Calculated formation energy, bulk modulus and transverse speed of sound for crystals that contain hafnium

The table lists formation energy, bulk modulus and transverse speed of sound for 10 crystals that contain hafnium. All values were calculated with MACE-MPA-0 in MACE 0.3.16.

```
crystal                formation energy (eV/atom)  bulk modulus (GPa)  transverse speed of sound (km/s)
Zr2Hf4C3N3 (Cm)                           −1.4428                 269                             4.017
ZrHfSiN4 (I2_12_12_1)                     −1.3534                 154                             3.290
HfNbO4 (P2_1/c)                           −3.1026                 206                             3.135
Zr2Hf4NbN7 (C2/m)                         −1.6994                 267                             3.382
Ba2Sc4ZrHfO12 (Pm)                        −3.4068                 148                             3.322
Zr2HfMoS8 (C2/m)                          −1.2521                  36                             2.105
HfTaNb2C4 (Cmmm)                          −0.7252                 332                             4.386
Hf3NbN4 (Pmmm)                            −1.6225                 273                             3.048
ZrHf3N4 (Imm2)                            −1.7638                 260                             3.532
Hf5Si4N (R-3m)                            −0.7105                 142                             2.214
```

Sort the rows by bulk modulus, and the transverse speed of sound mostly rises along with it. Compare Hf3NbN4 with Ba2Sc4ZrHfO12. The bulk modulus is 273 GPa for Hf3NbN4 and 148 GPa for Ba2Sc4ZrHfO12. The transverse speed of sound is 3.048 km/s and 3.322 km/s. So Hf3NbN4 has the higher bulk modulus and yet the lower transverse speed of sound.

Some of these crystals exist only on paper. Calculations of this kind do not show which ones can be made.